# Calculated values of degree of spin polarisation near the Fermi level and maximum atomic spin moment for crystals that contain cobalt

For 6 crystals that contain cobalt, the degree of spin polarisation near the Fermi level and maximum atomic spin moment were calculated with r2SCAN+rVV10 using the unnamed code, and the results are given in the table. The calculations were carried out on structures that had already been relaxed with r2SCAN. No calculation is required for the mean atomic mass, which is determined by the formula.

| crystal | structure | degree of spin polarisation (%) | mean atomic mass (u) | max. spin moment of an atom (μB) |
|---|---|---|---|---|
| ZrCoF6 | Fm-3m | 100.00 | 33 | 2.6 |
| FeCo4Ni4 | I4/mmm | 72.02 | 58 | 3.0 |
| Co3Ni3Ru | R3m | 54.68 | 65 | 2.0 |
| AlCo2 | P-3m1 | 33.52 | 48 | 2.2 |
| CoW7 | C2/m | 5.34 | 168 | 1.9 |
| NbCoCu | Imma | 0.93 | 72 | 1.7 |

The maximum atomic spin moment is largest for FeCo4Ni4 (3.0 μB) and smallest for NbCoCu (1.7 μB). Crystals with a higher degree of spin polarisation near the Fermi level tend to have a larger maximum atomic spin moment as well. One deviation is seen for ZrCoF6 compared with FeCo4Ni4: the degree of spin polarisation near the Fermi level is higher for ZrCoF6 (100.00 %) than for FeCo4Ni4 (72.02 %), whereas the maximum atomic spin moment of ZrCoF6 (2.6 μB) is smaller than that of FeCo4Ni4 (3.0 μB).